# Values of band gap and mean nearest-neighbour distance across crystals that contain gallium

What follows are 17 crystals that contain gallium with their band gap and mean nearest-neighbour distance. Every value comes from our own PBEsol calculations in the unnamed plane-wave code.

```json
[
  {"crystal": "AlGa7N8 (P3m1)", "band gap (eV)": 2.135, "mean nearest-neighbour distance (Å)": 1.93},
  {"crystal": "Al2Ga2SbP3 (Amm2)", "band gap (eV)": 0.164, "mean nearest-neighbour distance (Å)": 2.40},
  {"crystal": "AlGa3P4 (Cm)", "band gap (eV)": 1.376, "mean nearest-neighbour distance (Å)": 2.36},
  {"crystal": "Ga2In2BiSbAs2 (Pm)", "band gap (eV)": 0.000, "mean nearest-neighbour distance (Å)": 2.56},
  {"crystal": "GaN (R-3m)", "band gap (eV)": 0.750, "mean nearest-neighbour distance (Å)": 1.74},
  {"crystal": "NdGa3 (Cu3Au type)", "band gap (eV)": 0.000, "mean nearest-neighbour distance (Å)": 3.01},
  {"crystal": "GaIn5As2P4 (P1)", "band gap (eV)": 0.324, "mean nearest-neighbour distance (Å)": 2.49},
  {"crystal": "GaInTe2 (R-3m)", "band gap (eV)": 0.000, "mean nearest-neighbour distance (Å)": 2.97},
  {"crystal": "Ga2Cu3Ag (P3m1)", "band gap (eV)": 0.000, "mean nearest-neighbour distance (Å)": 2.57},
  {"crystal": "LaYGa4Pt4 (P4mm)", "band gap (eV)": 0.000, "mean nearest-neighbour distance (Å)": 2.62},
  {"crystal": "NaZnGa8 (C2/m)", "band gap (eV)": 0.000, "mean nearest-neighbour distance (Å)": 2.62},
  {"crystal": "Ga4In4Bi3SbAs4 (R3m)", "band gap (eV)": 0.000, "mean nearest-neighbour distance (Å)": 2.56},
  {"crystal": "SrGa2Ir3 (P6/mmm)", "band gap (eV)": 0.000, "mean nearest-neighbour distance (Å)": 2.64},
  {"crystal": "AlGa3P4 (P3m1)", "band gap (eV)": 1.347, "mean nearest-neighbour distance (Å)": 2.36},
  {"crystal": "YGaP2 (P3m1)", "band gap (eV)": 0.720, "mean nearest-neighbour distance (Å)": 2.45},
  {"crystal": "AlGa3In2As6 (Cm)", "band gap (eV)": 0.153, "mean nearest-neighbour distance (Å)": 2.48},
  {"crystal": "ZnGaAsS (R3m)", "band gap (eV)": 0.895, "mean nearest-neighbour distance (Å)": 2.37}
]
```

The mean nearest-neighbour distance ranges from 1.74 Å for GaN up to 3.01 Å for NdGa3. Crystals with a larger band gap tend to have a smaller mean nearest-neighbour distance, though this is a tendency and not a strict rule. An exception to watch for is AlGa3P4 (Cm). Its band gap of 1.376 eV is above the 0.750 eV of GaN, and still its mean nearest-neighbour distance (2.36 Å) is larger than that of GaN (1.74 Å). As a rule, PBEsol gives band gaps that are smaller than those measured.